The table below lists the maximum atomic spin moment and maximum gap near the Fermi level of 8 point defects in crystals that contain zirconium, all calculated with HSE06 in the unnamed code. The crystal structures had already been relaxed with PBEsol before these calculations were done.

| crystal | crystal structure | defect | max. spin moment of an atom (μB) | max. gap near the Fermi level (eV) |
|---|---|---|---|---|
| ZrHf2Si3N8 | P1 | N vacancy (site 8 of 8), cell of 27 atoms | 0.10 | 1.3 |
| ZrHf2TiO8 | Pm | Hf vacancy (site 1 of 2), cell of 23 atoms | 0.82 | 2.2 |
| ZrTiO4 | P2/c | Ti vacancy, cell of 35 atoms | 0.78 | 2.2 |
| ZrHfO4 | P-42_1m | Zr vacancy, cell of 23 atoms | 1.07 | 2.5 |
| Ba2ZrHfO6 | P4/mmm | F interstitial, cell of 31 atoms | 0.71 | 2.8 |
| Ba2ZrTiO6 | Fm-3m | Ba vacancy, cell of 29 atoms | 0.36 | 3.3 |
| ZrHf3O8 | Pmm2 | Hf vacancy (site 2 of 2), cell of 23 atoms | 0.74 | 3.5 |
| ZrO2 | P2_1/c | Sr-doped, cell of 24 atoms | 0.58 | 3.6 |

No clear trend links the maximum gap near the Fermi level to the maximum atomic spin moment in this set of results. Sr-doped ZrO2 comes out with the largest maximum gap near the Fermi level in the table, 3.6 eV, whilst the N vacancy in ZrHf2Si3N8 has the smallest maximum gap near the Fermi level, 1.3 eV.